### The maximum atomic spin moment, distance to the site's neighbours and maximum gap near the Fermi level of point defects in crystals that contain sulfur

For 13 point defects in crystals that contain sulfur, the maximum atomic spin moment, distance to the site's neighbours and maximum gap near the Fermi level were calculated with r2SCAN+D3(BJ), using the unnamed plane-wave code, and are collected in the table below.

| crystal | crystal structure | defect | max. spin moment of an atom (μB) | mean distance to neighbours (Å) | max. gap near the Fermi level (eV) |
|---|---|---|---|---|---|
| HfS3 | P2_1/m | Si-doped, cell of 32 atoms | 0.619 | 2.7764 | 0.39 |
| MoS2 | R3m | I-doped, cell of 48 atoms | 0.218 | 2.7743 | 0.77 |
| ZnCu2SiS4 | Pmn2_1 | In-doped, cell of 32 atoms | 0.246 | 2.6242 | 0.60 |
| Bi2S2O | P4/nmm | 5% P | 0.491 | 2.5644 | 0.51 |
| As2S3 | P2_1/c | Cd-doped, cell of 40 atoms | 0.270 | 2.5534 | 1.20 |
| Sb2AsS2 | C2/m | Mn-doped, cell of 30 atoms | 4.081 | 2.5135 | 0.25 |
| In2SeS | P6_3mc | P-doped, cell of 32 atoms | 0.233 | 2.5078 | 0.63 |
| CdCu2SiS4 | Pmn2_1 | Sb-doped, cell of 32 atoms | 0.181 | 2.5038 | 0.87 |
| Al4Se3S | P3m1 | Zn-doped, cell of 32 atoms | 0.068 | 2.4564 | 1.12 |
| ZnGa2S4 | P-42m | Au-doped, cell of 28 atoms | 0.210 | 2.4388 | 2.01 |
| ZnS | P6_3mc | Ir-doped, cell of 48 atoms | 1.523 | 2.3524 | 0.64 |
| Sb2S3 | Pnma | Ge-doped, cell of 40 atoms | 0.216 | 2.2982 | 0.77 |
| S | P3_221 | Co-doped, cell of 27 atoms | 2.204 | 2.2120 | 0.72 |

With 4.081 μB, the maximum atomic spin moment of Mn-doped Sb2AsS2 is the largest in the table. The maximum atomic spin moment of Zn-doped Al4Se3S, 0.068 μB, is the smallest. There is a general trend in the table. When the maximum atomic spin moment is larger, the maximum gap near the Fermi level is in most cases smaller. Not every pair follows the tendency. Cd-doped As2S3 has the larger maximum atomic spin moment (0.270 μB, compared with 0.216 μB for Ge-doped Sb2S3), yet its maximum gap near the Fermi level is larger (1.20 eV, compared with 0.77 eV). Co-doped S and In-doped ZnCu2SiS4 also go against the tendency. The maximum atomic spin moment of Co-doped S is larger, 2.204 μB compared with 0.246 μB, but its maximum gap near the Fermi level is larger, with 0.72 eV against 0.60 eV for In-doped ZnCu2SiS4.